### Data set: effective electron mass, volume per atom, band gap and density of crystals that contain oxygen

We calculate the effective electron mass, volume per atom, band gap and density of 8 crystals that contain oxygen with PBE, running CP2K 2026.2, and collect the results in this table.

| crystal | structure | electron mass (mₑ) | volume per atom (Å³) | band gap (eV) | density (g/cm³) |
|---|---|---|---|---|---|
| YScAlInO6 | R3 | 0.5 | 12.12 | 3.6 | 5.1 |
| Sr3Zr2HfO9 | P4/mmm | 0.5 | 14.48 | 3.3 | 5.9 |
| Ba4Zr3HfO12 | Im-3m | 0.5 | 15.19 | 3.1 | 6.5 |
| Sr4ZrHf2TiO12 | P4/m | 0.8 | 13.60 | 2.6 | 6.3 |
| ScInO3 | Cm | 0.4 | 13.11 | 2.4 | 5.3 |
| ZnGa4CdO8 | F-43m | 0.2 | 11.52 | 1.8 | 6.0 |
| LuGa2InO6 | P-3m1 | 0.2 | 12.27 | 1.5 | 7.1 |
| HfMoPbO6 | F-43m | 0.5 | 14.28 | 1.2 | 7.5 |

HfMoPbO6 shows the smallest band gap (1.2 eV), while YScAlInO6 shows the largest (3.6 eV). The density and the band gap tend to move in opposite directions: a higher density usually comes with a smaller band gap. Ba4Zr3HfO12 and ScInO3 run against this tendency: Ba4Zr3HfO12 has the higher density (6.5 g/cm³ against 5.3 g/cm³), yet its band gap is larger (3.1 eV against 2.4 eV). For the 3 crystals that contain zirconium, the band gap averages 3.0 eV, compared with 2.1 eV for the rest.